Calculations with LDA in VASP provided the mean nearest-neighbour distance, density of states near the Fermi level and work function of 10 films with (11-20) faces, which are summarized in the table below.

| crystal | crystal structure | film | mean nearest-neighbour distance (Å) | DOS within 0.2 eV of the Fermi level (states/eV per atom) | work function (eV) |
|---|---|---|---|---|---|
| IrMo(11-20) | WC type | 4.1 Å | 2.552 | 1.29 | 5.1 |
| Ta3Nb2N5(11-20) | – | 7 Å, Nb at the surface | 2.123 | 0.53 | 4.3 |
| Li3Y2(11-20) | – | 8 Å, Y at the surface | 3.014 | 1.52 | 3.2 |
| CoNiSi4(11-20) | R-3m | 5.6 Å | 2.276 | 0.56 | 5.1 |
| RuWN2(11-20) | P3m1 | 8.5 Å | 1.947 | 0.53 | 4.9 |
| MgB2(11-20) | P6/mmm | 10.6 Å | 1.927 | 0.30 | 4.7 |
| HfTiC2(11-20) | R-3m | 4.7 Å | 2.138 | 0.46 | 4.1 |
| CoIr(11-20) | R-3m | 9.2 Å | 2.481 | 1.55 | 5.2 |
| WN(11-20) | WC type | 8.5 Å | 2.112 | 0.54 | 4.8 |
| NbN(11-20) | – | 9 Å, Nb at the surface | 2.131 | 0.56 | 4.3 |

The density of states near the Fermi level and the mean nearest-neighbour distance tend to rise together: a higher density of states near the Fermi level usually comes with a larger mean nearest-neighbour distance. An exception is found in WN(11-20) and HfTiC2(11-20). The density of states near the Fermi level is 0.54 states/eV per atom for WN(11-20) and 0.46 states/eV per atom for HfTiC2(11-20), so WN(11-20) has the higher density of states near the Fermi level, while its mean nearest-neighbour distance, 2.112 Å, is smaller than that of HfTiC2(11-20), 2.138 Å. The 4 crystals that contain nitrogen have a mean density of states near the Fermi level of 0.54 states/eV per atom, the others one of 0.95 states/eV per atom.